Calculated distance to the site's neighbours and density of states near the Fermi level for point defects in crystals that contain carbon

This table collects calculated distance to the site's neighbours and density of states near the Fermi level for 14 point defects in crystals that contain carbon. The method throughout is PBEsol, and the program is VASP.

```
crystal    crystal structure                                                               defect  mean distance to neighbours (Å)  DOS within 0.4 eV of the Fermi level (states/eV per atom)
TaNbC2                P4/mmm                                            N-doped, cell of 32 atoms                             2.28                                                      0.326
Hf4CN3                  Cmmm                                                             6.25% Zr                             2.29                                                      0.262
Ti2CN                   R-3m                                            S-doped, cell of 28 atoms                             2.31                                                      0.333
WSiC2                   P3m1  N-doped, −0.5% biaxial strain in the (0001) plane, cell of 32 atoms                             1.92                                                      0.351
Hf2Ta3C5              I4/mmm                                                                10% O                             2.28                                                      0.319
ZrTiCN                   R3m                                           Sn-doped, cell of 28 atoms                             2.27                                                      0.307
Ti2W2SiC3              P-3m1                                                               25% Nb                             2.21                                                      0.373
NbC                   I4/mmm                     12.5% S, +1.6% biaxial strain in the (001) plane                             2.44                                                      0.310
Ti5C2N3                 R-3m                                                                25% B                             2.19                                                      0.347
Ti7CN6                  R-3m                                                              5.56% O                             2.21                                                      0.382
TiTaC2                  R-3m                                                                25% S                             2.59                                                      0.556
Ti2C                   Fd-3m                                                              6.25% S                             2.28                                                      0.589
TiC                rock salt                                           Mo-doped, cell of 32 atoms                             2.15                                                      0.227
Si2GeSnC2              I-4m2                                           Bi-doped, cell of 30 atoms                             2.28                                                      0.178
```

The distance to the site's neighbours ranges from 1.92 Å for N-doped WSiC2 to 2.59 Å for TiTaC2 with 25% S. In this table the distance to the site's neighbours and the density of states near the Fermi level show no clear relation to each other. Averaged over the 3 crystals that contain silicon, the distance to the site's neighbours is 2.14 Å, compared with 2.30 Å for the rest. A similar distance to the site's neighbours does not guarantee a similar density of states near the Fermi level. For Sn-doped ZrTiCN and Ti2C with 6.25% S the distance to the site's neighbours is 2.27 Å and 2.28 Å, while the density of states near the Fermi level is 0.307 states/eV per atom and 0.589 states/eV per atom.